Calculated substitution energy and distance to the site's neighbours of point defects in crystals that contain sulfur

We collect here the substitution energy and distance to the site's neighbours of 15 point defects in crystals that contain sulfur. Each value was computed with PET-OMat-S+D3(BJ) using UPET.

```
crystal     crystal structure                                                                defect  substitution energy (eV)  mean distance to neighbours (Å)
PtSnSe2S2                P3m1                                            Al-doped, cell of 24 atoms                     -1.09                             2.52
MoS2                      R3m                                             V-doped, cell of 36 atoms                     -0.14                             2.34
ZnHgSeS                  Pmm2                                             I-doped, cell of 32 atoms                      0.11                             2.90
ZnCdSeS                  Pmm2                                            Cl-doped, cell of 32 atoms                      0.19                             2.72
WS2                       R3m                                            Cr-doped, cell of 48 atoms                      0.50                             2.32
Sb2AsS2                  C2/m                                            Al-doped, cell of 30 atoms                      0.52                             2.49
SnSeS                    P2/m                                            Te-doped, cell of 24 atoms                      0.54                             2.89
PtSnS4                  P-3m1                                             I-doped, cell of 24 atoms                      0.61                             2.72
Zn3Cd2SeS4                R3m                                            Br-doped, cell of 30 atoms                      0.89                             2.72
Ga4TeSeS2                P3m1                                            Sn-doped, cell of 32 atoms                      1.01                             2.57
Ga2SeS                 P6_3mc  As-doped, −1.5% biaxial strain in the (0001) plane, cell of 32 atoms                      1.80                             2.40
W4SeS7                   P3m1                                            Fe-doped, cell of 48 atoms                      2.32                             2.32
Al2CS                    P3m1                                            Sn-doped, cell of 36 atoms                      2.75                             2.10
WMoSe3S                  P3m1                                            Ga-doped, cell of 36 atoms                      3.41                             2.52
WMoS4                   P-6m2    Sb-doped, +2% biaxial strain in the (0001) plane, cell of 24 atoms                      5.09                             2.53
```

Across the table, the distance to the site's neighbours is largest for I-doped ZnHgSeS and smallest for Sn-doped Al2CS. The two values are 2.90 Å and 2.10 Å. Within this table, the distance to the site's neighbours and the substitution energy show no evident correlation.

Averaged over the 3 crystals that contain zinc, the distance to the site's neighbours is 2.78 Å. For the rest of the table the mean is 2.48 Å. Al-doped Sb2AsS2 and Ga-doped WMoSe3S have nearly the same distance to the site's neighbours, 2.49 Å and 2.52 Å. Their substitution energies differ clearly, at 0.52 eV and 3.41 eV.